Below are 10 crystals of two elements with their minimum optical phonon frequency, density and Fermi velocity, each calculated with PBEsol using the unnamed plane-wave code.

<table>
<tr><th>crystal</th><th>min. optical phonon at Γ (cm⁻¹)</th><th>density (g/cm³)</th><th>mean Fermi velocity (×10⁵ m/s)</th></tr>
<tr><td>In3Ni (Immm)</td><td>48.43</td><td>8.2</td><td>8.6</td></tr>
<tr><td>TiC2 (P6/mmm)</td><td>-440.89</td><td>5.2</td><td>5.0</td></tr>
<tr><td>InSn (C2/m)</td><td>27.80</td><td>7.4</td><td>13.1</td></tr>
<tr><td>Mo2C (CdI2 type)</td><td>200.95</td><td>9.2</td><td>6.4</td></tr>
<tr><td>MoN (WC type)</td><td>506.75</td><td>9.2</td><td>6.4</td></tr>
<tr><td>PtRu3 (Cu3Au type)</td><td>134.72</td><td>15.1</td><td>6.1</td></tr>
<tr><td>In2Rh (P4/mmm)</td><td>84.80</td><td>8.9</td><td>7.2</td></tr>
<tr><td>TaW (Cmmm)</td><td>140.15</td><td>18.4</td><td>6.6</td></tr>
<tr><td>ZnAl (Fd-3m)</td><td>102.16</td><td>4.8</td><td>13.4</td></tr>
<tr><td>TiPd (Pmma)</td><td>78.18</td><td>8.5</td><td>3.0</td></tr>
</table>

As a rule, a higher density goes with a higher minimum optical phonon frequency in this table. One exception: In3Ni has a higher density than ZnAl (8.2 g/cm³ against 4.8 g/cm³), while its minimum optical phonon frequency is lower (48.43 cm⁻¹ against 102.16 cm⁻¹). Another pair runs against the tendency: TaW has the higher density (18.4 g/cm³, against 9.2 g/cm³ for MoN) but the lower minimum optical phonon frequency (140.15 cm⁻¹, against 506.75 cm⁻¹). MoN has the highest minimum optical phonon frequency in the table (506.75 cm⁻¹), and TiC2 has the lowest (-440.89 cm⁻¹).

Where the table shows a negative phonon frequency, the mode is imaginary and the structure is not stable in this form.